**Films with (111) faces, calculated electron affinity, ionisation energy and band gap**

The following values of electron affinity, ionisation energy and band gap were calculated for 12 films with (111) faces with HSE06, using VASP 6.6.1. Structural relaxation preceded these calculations and was carried out with PBE.

| crystal | crystal structure | film | electron affinity (eV) | ionisation energy (eV) | band gap (eV) |
|---|---|---|---|---|---|
| SrF2(111) | – | 10 Å, F at the surface | 1.142 | 9.2 | 8.10 |
| BaF2(111) | fluorite | 3.6 Å | 1.252 | 8.6 | 7.33 |
| Sr3Cl2F4(111) | – | 10 Å, Cl at the surface | 2.810 | 9.6 | 6.79 |
| PbF2(111) | fluorite | 10.4 Å | 2.126 | 7.7 | 5.61 |
| Sr3H2F4(111) | – | 10 Å, H at the surface | 1.049 | 6.4 | 5.35 |
| Sr3H4Cl2(111) | – | 10 Å, Cl at the surface | 4.002 | 7.1 | 3.08 |
| Rb2SnBr6(111) | Fm-3m | 12.7 Å | 4.718 | 7.3 | 2.55 |
| Si(111) | diamond | 6.3 Å, H-capped | 3.216 | 5.4 | 2.14 |
| Cu2O(111) | Pn-3m | 9.9 Å | 3.925 | 5.8 | 1.84 |
| Ag2O(111) | Pn-3m | 8.3 Å | 4.354 | 5.8 | 1.48 |
| MgTe2(111) | Pa-3 | 12.3 Å | 4.679 | 6.1 | 1.38 |
| Ge(111) | diamond | 6.7 Å, H-capped | 3.777 | 5.0 | 1.26 |

As a rule, though with exceptions, the crystals with a larger band gap also have a higher ionisation energy. Si(111) and MgTe2(111) run against this tendency: Si(111) has the larger band gap (2.14 eV against 1.38 eV), yet its ionisation energy is lower (5.4 eV against 6.1 eV).

Likewise, Sr3H2F4(111) has a larger band gap than Rb2SnBr6(111) (5.35 eV and 2.55 eV, respectively), while the ionisation energy of Sr3H2F4(111) (6.4 eV) is lower than that of Rb2SnBr6(111) (7.3 eV). At 9.6 eV, the ionisation energy of Sr3Cl2F4(111) is the highest in the set. That of Ge(111), 5.0 eV, is the lowest.